# Calculated shear modulus, Debye temperature and minimum optical phonon frequency of crystals that contain lithium

The table lists shear modulus, Debye temperature and minimum optical phonon frequency for 8 crystals that contain lithium. All values were obtained from MACE-MPA-0 calculations in MACE.

| crystal | structure | shear modulus (GPa) | elastic Debye temperature (K) | min. optical phonon at Γ (cm⁻¹) |
|---|---|---|---|---|
| Li4VSbO6 | C2 | 48.1 | 524.47 | 127.70 |
| Li2ScInS4 | P222_1 | 14.9 | 274.73 | 67.21 |
| LiMn2InTe4 | I-42m | 10.6 | 157.25 | 46.54 |
| Li2PbAsN | P4/mmm | 27.1 | 271.94 | -58.07 |
| SrLi8CdB4O12 | P2/m | 30.9 | 491.03 | 56.55 |
| Li5TiAs2N | P4/mmm | 36.7 | 457.95 | -284.47 |
| LiAgGe | P6_3/mmc | 19.5 | 233.02 | 35.08 |
| LiAlO2 | R-3m | 105.6 | 921.88 | 247.76 |

Among all entries, LiAlO2 has the highest shear modulus at 105.6 GPa, while LiMn2InTe4 has the lowest at 10.6 GPa. A higher Debye temperature mostly goes with a higher shear modulus, though not in every case. Compared with Li2PbAsN, Li2ScInS4 has a higher Debye temperature (274.73 K versus 271.94 K) and yet a lower shear modulus (14.9 GPa versus 27.1 GPa). The 3 crystals that contain oxygen have a mean shear modulus of 61.5 GPa, the others 21.8 GPa. Where the table lists a negative phonon frequency, the frequency is imaginary. This result implies that the crystal is not stable in the structure considered.